Table of electron affinity and minimum direct gap: films that contain sulfur

We ran r2SCAN+D3(BJ) calculations in VASP for 13 films that contain sulfur, and the table shows the resulting electron affinity and minimum direct gap. Before these calculations, the crystal structures had been relaxed with PBEsol.

| crystal | crystal structure | film | electron affinity (eV) | minimum direct gap (eV) |
|---|---|---|---|---|
| Zn5TeSe2S2(100) | Imm2 | 6.0 Å | 3.6 | 1.91 |
| Mg2Si2SO5(100) | – | 12 Å, S at the surface | 3.1 | 3.08 |
| BaSeS3(001) | P2_1/m | 20.4 Å | 3.9 | 1.29 |
| Al2CS(11-20) | P3m1 | 8.6 Å | 3.2 | 1.67 |
| ZnS(110) | zinc blende | 15.2 Å | 3.4 | 2.93 |
| CdHgTeS(11-20) | P3m1 | 6.6 Å | 4.1 | 1.66 |
| Zn2TeS(11-20) | P3m1 | 4.0 Å | 2.7 | 3.43 |
| NaBiS2(11-20) | R-3m | 8.0 Å | 2.8 | 2.28 |
| Be2Cd3TeS4(100) | I-4m2 | 7.7 Å | 3.5 | 1.06 |
| Cd2HgSeS2(11-20) | P3m1 | 8.4 Å | 4.4 | 1.58 |
| GaInS2(100) | Pmn2_1 | 7.5 Å | 4.4 | 1.79 |
| Mg3Te2S(11-20) | P-3m1 | 10.0 Å | 3.8 | 1.02 |
| Bi2SO2(101) | I4/mmm | 10.9 Å | 2.8 | 2.05 |

With a minimum direct gap of 1.67 eV for Al2CS(11-20) and 1.66 eV for CdHgTeS(11-20), the two are almost equal in minimum direct gap. Their electron affinity values, 3.2 eV and 4.1 eV, are not. The electron affinity mostly runs against the minimum direct gap: when the minimum direct gap is larger, the electron affinity is usually smaller.

One exception is GaInS2(100). Its minimum direct gap is larger than that of Be2Cd3TeS4(100) (1.79 eV against 1.06 eV), yet its electron affinity is larger (4.4 eV against 3.5 eV). Cd2HgSeS2(11-20) likewise does not follow the tendency when set against Mg3Te2S(11-20). With 1.58 eV, its minimum direct gap is larger than the 1.02 eV of Mg3Te2S(11-20), while its electron affinity is larger, at 4.4 eV compared with 3.8 eV. Of the crystals in the table, 3 contain cadmium. Their mean electron affinity is 4.0 eV, while the rest average 3.4 eV.